## Computed band gap and effective electron mass for crystals of four elements

The table gives the band gap and effective electron mass calculated for 6 crystals of four elements. The calculations were performed with FLEUR MaX-R8.1 at the WC level. The structures used here were obtained from a preceding relaxation with PBE+D3(BJ). The mean atomic mass in the table is not a result of the calculations but follows directly from the chemical formula.

```json
[
  {"crystal": "Cs2CaH2Cl2", "structure": "P4/mmm", "band gap (eV)": 3.64, "electron mass (mₑ)": 1.07, "mean atomic mass (u)": 54},
  {"crystal": "Rb2CaH2Cl2", "structure": "P4/mmm", "band gap (eV)": 3.55, "electron mass (mₑ)": 0.87, "mean atomic mass (u)": 41},
  {"crystal": "K2CaH2Cl2", "structure": "P4/mmm", "band gap (eV)": 3.35, "electron mass (mₑ)": 0.82, "mean atomic mass (u)": 27},
  {"crystal": "Na2CaH2Cl2", "structure": "P4/mmm", "band gap (eV)": 2.50, "electron mass (mₑ)": 0.61, "mean atomic mass (u)": 23},
  {"crystal": "HfPtSe2S2", "structure": "Pm", "band gap (eV)": 0.35, "electron mass (mₑ)": 0.49, "mean atomic mass (u)": 99},
  {"crystal": "GaInSeS", "structure": "R3m", "band gap (eV)": 0.46, "electron mass (mₑ)": 0.12, "mean atomic mass (u)": 74}
]
```

- On the whole, crystals with a larger effective electron mass are found to have a larger band gap.
- Contrary to this tendency, HfPtSe2S2 has a larger effective electron mass than GaInSeS (0.49 mₑ against 0.12 mₑ), while its band gap is smaller (0.35 eV against 0.46 eV).
- Of all entries, Cs2CaH2Cl2 shows the largest effective electron mass (1.07 mₑ) and GaInSeS the smallest (0.12 mₑ).
- In the series Na2CaH2Cl2 0.61 mₑ, K2CaH2Cl2 0.82 mₑ, Rb2CaH2Cl2 0.87 mₑ, Cs2CaH2Cl2 1.07 mₑ, only one element changes, moving down a group of the periodic table, and the effective electron mass increases at each step.